Table of formation energy and minimum optical phonon frequency for crystals of three elements

The table lists formation energy and minimum optical phonon frequency for 12 crystals of three elements, calculated at the PET-OMat-S level with UPET 0.3.1.

```
crystal,formation energy (eV/atom),min. optical phonon at Γ (cm⁻¹)
NbFeSb (half-Heusler),-0.326,205
AlCuAg (half-Heusler),0.100,160
Zr2SiC (R-3m),-0.751,153
NiPtRu2 (C2/m),0.096,111
Mg3AsP (Pmm2),-0.576,101
GdAlCu (P6_3/mmc),-0.370,66
CoNi2Sn6 (Immm),-0.146,63
AlIn3P4 (Cm),-0.315,55
InAgSn (P3m1),0.027,38
AlGa5Bi6 (Cm),0.059,27
Zn6SnSe7 (I4/mmm),-0.379,-76
Al2AgS4 (I4/mmm),-0.041,-195
```

Knowing the minimum optical phonon frequency of a crystal here says little about its formation energy.

Where the phonon table shows a negative frequency, the frequency is imaginary. This indicates that the crystal is not stable in the listed structure.